### Films with (0001) faces: minimum direct gap and ionisation energy

For 10 films with (0001) faces we have calculated the minimum direct gap and ionisation energy with PBEsol, and the runs were done in GPAW. The results are tabulated below. The crystal structures had been relaxed beforehand with PBE.

| crystal | crystal structure | film | minimum direct gap (eV) | ionisation energy (eV) |
|---|---|---|---|---|
| Ge4H(0001) | – | 13 Å, H-capped, H at the surface | 0.15 | 4.19 |
| SiSn(0001) | P-6m2 | 14.1 Å, H-capped | 0.16 | 4.40 |
| Si(0001) | P6_3/mmc | 6.4 Å, H-capped | 1.70 | 4.64 |
| GaInO3(0001) | R-3 | 4.8 Å | 1.28 | 5.42 |
| Al2O3(0001) | R-3c | 4.4 Å | 3.51 | 5.71 |
| MgGeO3(0001) | R-3 | 9.3 Å | 3.77 | 5.85 |
| AlGaO3(0001) | R-3 | 4.5 Å | 2.69 | 5.89 |
| Ge3N4(0001) | P6_3/m | 6.2 Å | 1.04 | 6.09 |
| GeO2(0001) | P3_221 | 9.6 Å | 3.53 | 8.29 |
| SiO2(0001) | P3_121 | 9.2 Å | 3.65 | 8.39 |

Minimum direct gap runs from 0.15 eV for Ge4H(0001) up to 3.77 eV for MgGeO3(0001). Taken across the table, the crystals with the larger minimum direct gap mostly show the higher ionisation energy too.

Al2O3(0001) goes against this: its minimum direct gap is larger than that of Ge3N4(0001) (3.51 eV against 1.04 eV), yet its ionisation energy is lower (5.71 eV against 6.09 eV). Although the minimum direct gap of Al2O3(0001) (3.51 eV) is close to that of GeO2(0001) (3.53 eV), the ionisation energy is quite different, 5.71 eV for Al2O3(0001) and 8.29 eV for GeO2(0001). The 6 crystals that contain oxygen have a mean minimum direct gap of 3.07 eV, against 0.76 eV for the others.